The table lists 9 films that contain oxygen together with their ionisation energy, band gap and electron affinity, as calculated with PBE+D3 in CP2K. Before these calculations, we relaxed all structures with PBEsol.

| crystal | crystal structure | film | ionisation energy (eV) | band gap (eV) | electron affinity (eV) |
|---|---|---|---|---|---|
| In2O3(0001) | R-3c | 4.9 Å | 5.6 | 1.275 | 4.37 |
| MgZn3O4(010) | Cm | 8.1 Å | 5.9 | 1.735 | 4.12 |
| GaInO3(0001) | R-3 | 4.7 Å | 5.3 | 1.396 | 3.94 |
| AlGaO3(100) | C2/m | 17.5 Å | 6.9 | 3.175 | 3.69 |
| MgZnO2(110) | P4/mmm | 10.6 Å | 4.6 | 1.311 | 3.31 |
| MgSiO3(001) | C2/c | 7.4 Å | 6.0 | 3.012 | 2.97 |
| SiO2(100) | I4_1/amd | 5.3 Å | 6.8 | 3.971 | 2.81 |
| LiAlO2(001) | P4_12_12 | 9.4 Å | 6.4 | 3.863 | 2.56 |
| LaAgO2(11-20) | R-3m | 7.6 Å | 4.2 | 2.505 | 1.68 |

None of the other crystals reaches the ionisation energy of AlGaO3(100), which is 6.9 eV, and none goes below that of LaAgO2(11-20), which is 4.2 eV. On the whole, the ionisation energy follows the band gap upward, although some crystals may not fit the trend. Compare LaAgO2(11-20) with In2O3(0001). The band gap is larger for LaAgO2(11-20) (2.505 eV against 1.275 eV), but the ionisation energy of LaAgO2(11-20) is lower (4.2 eV against 5.6 eV).